The 9 crystals of space group P2_13 that contain selenium in the table are listed with their longitudinal speed of sound, lattice parameter a and shear modulus. These were obtained from calculations with PET-OMAD-S in UPET.

```
crystal  longitudinal speed of sound (km/s)  a (Å)  shear modulus (GPa)
NiAsSe                                 5.05   5.78                   56
IrAsSe                                 5.13   5.94                  100
PdSeS                                  4.25   6.01                   19
PdAsSe                                 4.43   6.08                   36
NiBiSe                                 3.91   6.15                   43
IrSbSe                                 4.63   6.18                   77
PdBiSe                                 3.62   6.42                   30
PtBiSe                                 3.50   6.44                   35
Na3PSe3                                3.22   8.79                   10
```

In the table, IrAsSe has the highest longitudinal speed of sound, at 5.13 km/s, and Na3PSe3 has the lowest longitudinal speed of sound, at 3.22 km/s. In most cases, a crystal whose lattice parameter a is larger has a lower longitudinal speed of sound. IrSbSe and PdSeS run against this tendency. IrSbSe has the larger lattice parameter a, 6.18 Å against 6.01 Å, but its longitudinal speed of sound, 4.63 km/s, is higher than the 4.25 km/s of PdSeS. The values NiBiSe 3.91 km/s, PdBiSe 3.62 km/s, PtBiSe 3.50 km/s show the longitudinal speed of sound falling at every step down the group. Mean longitudinal speed of sound: 4.87 km/s for the 3 crystals that contain arsenic, 3.85 km/s for the rest.